We report the density and minimum optical phonon frequency of 9 crystals of space group Cm. The values were obtained from MACE-MPA-0+D3(BJ) calculations in MACE 0.3.16. Unlike the other columns, the mean atomic mass was not calculated but taken from the formula.

```
crystal     mean atomic mass (u)  density (g/cm³)  min. optical phonon at Γ (cm⁻¹)
MgGe2SnN4                     43            5.385                          -109.98
GaIn2Se2S                     82            4.917                            46.72
InSb3Te5Se                   120            6.439                           -25.29
Sc2SiGeO7                     28            3.766                            92.01
Y2SiGeO7                      36            4.293                            95.62
NaLaZr2O6                     44            5.106                           -42.25
Ga4TeSe3                      80            5.193                            20.88
Hf3Se2S4                      91            6.785                            47.00
La2SiGeO7                     45            4.856                            52.48
```

- Of all crystals listed, Y2SiGeO7 has the highest minimum optical phonon frequency (95.62 cm⁻¹), while MgGe2SnN4 has the lowest minimum optical phonon frequency (-109.98 cm⁻¹).
- A higher density generally goes with a lower minimum optical phonon frequency, although not in every case.
- A departure from this pattern appears for Hf3Se2S4 and NaLaZr2O6. The density is higher for Hf3Se2S4 (6.785 g/cm³) than for NaLaZr2O6 (5.106 g/cm³), yet the minimum optical phonon frequency is higher for Hf3Se2S4 (47.00 cm⁻¹) than for NaLaZr2O6 (-42.25 cm⁻¹).
- Moving one element down its group gives the series Sc2SiGeO7 92.01 cm⁻¹, Y2SiGeO7 95.62 cm⁻¹, La2SiGeO7 52.48 cm⁻¹, and the minimum optical phonon frequency shows no steady trend.
- Averaged over the 3 crystals that contain silicon, the minimum optical phonon frequency is 80.04 cm⁻¹, against -10.49 cm⁻¹ for the rest.

In the table, imaginary phonon frequencies are listed as negative values. Their presence means that the structure is unstable in the given arrangement.